Computed change in volume per atom, substitution energy and distance to the site's neighbours of selected point defects in crystals that contain selenium

For 10 point defects in crystals that contain selenium, the change in volume per atom, substitution energy and distance to the site's neighbours were calculated with PET-OMat-S+D3(BJ), using UPET 0.3.1, and are listed in the table.

```
crystal    crystal structure                                                              defect  change in volume (%)  substitution energy (eV)  mean distance to neighbours (Å)
WMoSe2S2                P3m1                                          Te-doped, cell of 24 atoms                  2.92                       1.1                           2.6938
MoSe2               P6_3/mmc  Sb-doped, +3% biaxial strain in the (0001) plane, cell of 24 atoms                  0.53                       4.0                           2.7196
ZrTiSeS3                P3m1                                          Hf-doped, cell of 24 atoms                 -0.07                      -0.1                           2.5228
WMo3Se3S5                 Cm                                          Re-doped, cell of 24 atoms                 -0.22                       1.2                           2.4522
In2TeSe               P6_3mc                                          Cd-doped, cell of 32 atoms                 -0.30                       0.4                           2.7224
Mo2Se3S               Pmn2_1                                          As-doped, cell of 24 atoms                 -0.66                       1.1                           2.5596
InSe                     R3m                                           S-doped, cell of 28 atoms                 -0.69                      -0.2                           2.5536
Ga3InSe3S               P3m1                                           P-doped, cell of 32 atoms                 -1.03                       1.3                           2.3373
Mo2SeS3                 C2/m                                          Fe-doped, cell of 24 atoms                 -1.33                       2.2                           2.3533
Cd4Te3Se                P3m1                                           S-doped, cell of 32 atoms                 -1.98                      -0.5                           2.5862
```

Knowing the distance to the site's neighbours of a crystal here says little about its substitution energy. At 4.0 eV, the substitution energy of Sb-doped MoSe2 is the highest in the set. At the other end is S-doped Cd4Te3Se, with -0.5 eV. Compare Sb-doped MoSe2 (distance to the site's neighbours 2.7196 Å, substitution energy 4.0 eV) with Cd-doped In2TeSe (distance to the site's neighbours 2.7224 Å, substitution energy 0.4 eV): the first property is nearly equal, the second is not. The 5 crystals that contain molybdenum have a mean substitution energy of 1.9 eV, while the others have a mean of 0.2 eV.

All defects are taken as neutral. Their energies refer to atoms exchanged with the pure elements.